**Calculated volume per atom and formation energy of crystals of space group P4mm**

Each of the 17 crystals of space group P4mm in the table was calculated with MACE-MPA-0 in MACE 0.3.16, and the rows give the resulting volume per atom and formation energy.

```json
[
  {"crystal": "Ga2Fe3Co3Ag2", "volume per atom (Å³)": 13.6, "formation energy (eV/atom)": 0.02},
  {"crystal": "SrHfO3", "volume per atom (Å³)": 14.2, "formation energy (eV/atom)": -3.52},
  {"crystal": "K2TaNbO6", "volume per atom (Å³)": 13.4, "formation energy (eV/atom)": -2.71},
  {"crystal": "LiSnO3", "volume per atom (Å³)": 13.8, "formation energy (eV/atom)": -1.43},
  {"crystal": "AlCoCu2", "volume per atom (Å³)": 11.9, "formation energy (eV/atom)": -0.15},
  {"crystal": "Hf2Pt3Rh3B2", "volume per atom (Å³)": 15.0, "formation energy (eV/atom)": -0.67},
  {"crystal": "SnPbO3", "volume per atom (Å³)": 14.3, "formation energy (eV/atom)": -1.53},
  {"crystal": "MnPdPt2", "volume per atom (Å³)": 15.2, "formation energy (eV/atom)": -0.21},
  {"crystal": "Mn2Fe3Ni4Pd", "volume per atom (Å³)": 12.3, "formation energy (eV/atom)": -0.02},
  {"crystal": "Mn2Ni3Pd3N2", "volume per atom (Å³)": 12.4, "formation energy (eV/atom)": 0.06},
  {"crystal": "ZnCo3Au3Pd", "volume per atom (Å³)": 14.6, "formation energy (eV/atom)": 0.10},
  {"crystal": "Mg2ZnCdSe4", "volume per atom (Å³)": 21.4, "formation energy (eV/atom)": -0.83},
  {"crystal": "Zn2CdSnO4", "volume per atom (Å³)": 16.1, "formation energy (eV/atom)": -1.13},
  {"crystal": "LuFeBC", "volume per atom (Å³)": 11.7, "formation energy (eV/atom)": -0.25},
  {"crystal": "CaTi2PbO6", "volume per atom (Å³)": 13.7, "formation energy (eV/atom)": -2.86},
  {"crystal": "Ge2Sn2TeO", "volume per atom (Å³)": 23.6, "formation energy (eV/atom)": -0.11},
  {"crystal": "La2AlPt4Si2Ge", "volume per atom (Å³)": 19.2, "formation energy (eV/atom)": -1.09}
]
```

No crystal here exceeds ZnCo3Au3Pd in formation energy, which reaches 0.10 eV/atom, and none falls below SrHfO3, which comes to -3.52 eV/atom. In these data the volume per atom does not follow the formation energy in any evident way. A mean formation energy of -1.90 eV/atom is found for the 7 crystals that contain oxygen, compared with -0.30 eV/atom for all others. Not all of the crystals here are known to be makeable. Some exist only on paper, and the calculations do not settle the question.